Point defects in crystals that contain carbon: distance to the site's neighbours, change in volume per atom and substitution energy

Calculations with HSE06 in the unnamed code were performed for 7 point defects in crystals that contain carbon, and the resulting distance to the site's neighbours, change in volume per atom and substitution energy are collected in the table below.

| crystal | crystal structure | defect | mean distance to neighbours (Å) | change in volume (%) | substitution energy (eV) |
|---|---|---|---|---|---|
| SiC | zinc blende | Cd-doped, cell of 54 atoms | 2.155 | 1.8 | 6.60 |
| Zr2Al4C5 | R-3m | B-doped, cell of 33 atoms | 2.079 | 1.4 | 2.65 |
| TaSi4C5 | P3m1 | Sb-doped, cell of 40 atoms | 2.126 | 0.4 | 3.32 |
| Ta2GaC | P6_3/mmc | Zn-doped, cell of 32 atoms | 2.963 | 0.1 | 0.43 |
| V2GaC | P6_3/mmc | Al-doped, cell of 32 atoms | 2.797 | 0.0 | 0.01 |
| Nb2C | CdI2 type | O-doped, cell of 27 atoms | 2.214 | -0.2 | -1.64 |
| Ta2Nb4C3 | Cm | Mo-doped, cell of 27 atoms | 2.146 | -0.8 | 0.83 |

The smallest change in volume per atom is obtained for Mo-doped Ta2Nb4C3, with -0.8 %, and the largest for Cd-doped SiC, with 1.8 %. As a rule, the crystals with the higher substitution energy are also those with the larger change in volume per atom. An exception is found in Mo-doped Ta2Nb4C3 and Al-doped V2GaC: Mo-doped Ta2Nb4C3 has the higher substitution energy of the two (0.83 eV against 0.01 eV), yet its change in volume per atom is smaller than that of Al-doped V2GaC (-0.8 % against 0.0 %). The mean change in volume per atom is -0.1 % among the 3 crystals that contain tantalum and 0.8 % among those that do not.

Defect energies are for neutral defects, with atoms exchanged with the pure elements.